For 11 point defects in crystals that contain silicon, the table gives the gap between filled and empty levels and maximum atomic spin moment. The values come from calculations with r2SCAN, carried out in the unnamed code. The crystal structures had been relaxed beforehand with a different method, PBEsol.

```
crystal     crystal structure                                          defect  gap between filled and empty levels (eV)  max. spin moment of an atom (μB)
ScInSi2O7                  C2                      Zn-doped, cell of 44 atoms                                     0.032                              0.13
Si2SnO6                    C2                       V-doped, cell of 36 atoms                                     0.736                              0.73
Si3CO8                     C2                      Al-doped, cell of 48 atoms                                     0.021                              0.17
SiGeO4                     C2                      Al-doped, cell of 36 atoms                                     0.061                              0.22
Mg2SiO4                 P-3m1                       N-doped, cell of 42 atoms                                     1.697                              0.53
SiGeN2O                  P2_1                      Al-doped, cell of 30 atoms                                     0.059                              0.18
MgSiN2                 Pna2_1                    Si vacancy, cell of 31 atoms                                     0.362                              0.56
TiSiGeSnO8               Imm2                       P-doped, cell of 36 atoms                                     1.160                              0.39
SiGeSnN4                   Pm                                         6.25% C                                     1.438                              0.46
SiO2                   rutile  12.5% N, +1% biaxial strain in the (001) plane                                     0.902                              0.61
LuScSi2O7                  C2                    Si vacancy, cell of 32 atoms                                     1.173                              0.93
```

- Crystals with a larger gap between filled and empty levels tend to have a larger maximum atomic spin moment as well.
- One exception is SiGeSnN4 with 6.25% C. Its gap between filled and empty levels of 1.438 eV exceeds the 0.736 eV of V-doped Si2SnO6, but its maximum atomic spin moment (0.46 μB) is smaller than that of V-doped Si2SnO6 (0.73 μB).
- The tendency also fails for P-doped TiSiGeSnO8 and the Si vacancy in MgSiN2. The gap between filled and empty levels is larger for P-doped TiSiGeSnO8 (1.160 eV) than for the Si vacancy in MgSiN2 (0.362 eV). The maximum atomic spin moment, by contrast, is smaller for P-doped TiSiGeSnO8 (0.39 μB) than for the Si vacancy in MgSiN2 (0.56 μB).
- Similar gaps between filled and empty levels need not mean similar maximum atomic spin moments. For P-doped TiSiGeSnO8 and the Si vacancy in LuScSi2O7 the gap between filled and empty levels is 1.160 eV and 1.173 eV, while the maximum atomic spin moment is 0.39 μB and 0.93 μB.